We calculated the change in volume per atom and distance to the site's neighbours of 10 boron-doped crystals with CHGNet 0.3.0, using the chgnet package. The values are collected below.

```
crystal	crystal structure	defect	change in volume (%)	mean distance to neighbours (Å)
Si5SnC6	P3m1	B-doped, cell of 36 atoms	0.998	1.971
SiC	wurtzite	B-doped, cell of 36 atoms	0.930	1.953
Hf3TiSi2C6	P31m	B-doped, cell of 36 atoms	1.823	2.068
SiGeN2O	Cm	B-doped, cell of 30 atoms	-3.188	1.562
Mn2P	P-62m	B-doped, cell of 27 atoms	-2.595	2.205
Si3N4	I-43d	B-doped, cell of 28 atoms	-3.049	1.618
Si3SnC4	R3m	B-doped, −0.5% biaxial strain in the (111) plane, cell of 32 atoms	0.334	2.018
Si4Ge5Sn	Cm	B-doped, cell of 30 atoms	-3.223	2.104
Mg4Si2GeSnN8	P1	B-doped, cell of 32 atoms	-2.312	1.643
NbSi2BiO8	I-4m2	B-doped, cell of 36 atoms	-0.577	1.718
```

Of all entries, B-doped Hf3TiSi2C6 reaches the largest change in volume per atom with 1.823 %, while B-doped Si4Ge5Sn stays at -3.223 %, the smallest value listed. No clear trend connects the distance to the site's neighbours with the change in volume per atom here.